## Crystals that contain tungsten: transverse speed of sound and Young's modulus

This table holds calculated transverse speed of sound and Young's modulus for 10 crystals that contain tungsten. The method is PBEsol, and the program is VASP 6.6.1.

| crystal | transverse speed of sound (km/s) | Young's modulus (GPa) |
|---|---|---|
| WSnTe4 (Imma) | 1.404 | 35 |
| ZnWS4 (P2/c) | 1.801 | 41 |
| WSi2O6 (C222) | 2.098 | 50 |
| V3W (Fm-3m) | 2.366 | 159 |
| TaW (Cmmm) | 2.110 | 222 |
| Zn3W (Cu3Au type) | 2.768 | 224 |
| BaWO3 (cubic perovskite) | 3.251 | 257 |
| W3GeO8 (Immm) | 3.225 | 269 |
| CrW (CsCl type) | 3.072 | 358 |
| WP (NiAs type) | 3.588 | 400 |

A higher Young's modulus tends to go with a higher transverse speed of sound. Compare CrW with BaWO3. With 358 GPa, CrW has the higher Young's modulus (against 257 GPa), yet its transverse speed of sound of 3.072 km/s is lower than the 3.251 km/s of BaWO3. Young's modulus ranges from 35 GPa for WSnTe4 to 400 GPa for WP.